This table records the surface energy and electron affinity calculated for 9 films with (0001) faces. VASP was used with PBE throughout.

```
crystal        crystal structure    film  surface energy (J/m²)  electron affinity (eV)
LaCl3(0001)               P6_3/m   6.6 Å                    0.3                    3.60
K3P(0001)               P6_3/mmc  15.2 Å                    0.2                    1.86
HfC(0001)               P6_3/mmc   9.3 Å                    1.6                    3.49
In2Se3(0001)                R-3c  12.6 Å                    0.1                    5.86
Ge3N4(0001)               P6_3/m   4.7 Å                    2.0                    5.77
La2O3(0001)                P-3m1  12.4 Å                    0.6                    1.52
GaP(0001)                   R-3m   6.4 Å                    0.7                    3.22
In2S3(0001)                 R-3c   6.0 Å                    0.2                    4.66
Tl6TeO6(0001)                R-3   3.7 Å                    0.0                    1.97
```

The surface energy and the electron affinity appeared unrelated across the table. The calculated surface energy was highest for Ge3N4(0001) (2.0 J/m²) and lowest for Tl6TeO6(0001) (0.0 J/m²).